## Fermi velocities across crystals of space group P-6m2

The following table covers 6 crystals of space group P-6m2 and gives their Fermi velocities as calculated with PW91 in FLEUR. These calculations use structures previously relaxed with PBEsol. The calculations do not produce the mean atomic mass. The formula determines it.

```
crystal  mean Fermi velocity (×10⁵ m/s)  mean atomic mass (u)
ZrCrN2                              1.7                    43
MgCuO2                              2.9                    30
HfVN2                               3.3                    64
HfNbN2                              4.6                    75
HfTaN2                              4.9                    97
CuPd2Bi                             6.7                   121
```

CuPd2Bi tops the table in Fermi velocity with 6.7 ×10⁵ m/s. ZrCrN2 sits at the bottom with 1.7 ×10⁵ m/s. In general, where the mean atomic mass is higher, the Fermi velocity is higher too. One exception is ZrCrN2 compared with MgCuO2. Its mean atomic mass is higher (43 u against 30 u), while its Fermi velocity is lower (1.7 ×10⁵ m/s against 2.9 ×10⁵ m/s). The Fermi velocity increases step by step along HfVN2 3.3 ×10⁵ m/s, HfNbN2 4.6 ×10⁵ m/s, HfTaN2 4.9 ×10⁵ m/s, where only one element moves down its group.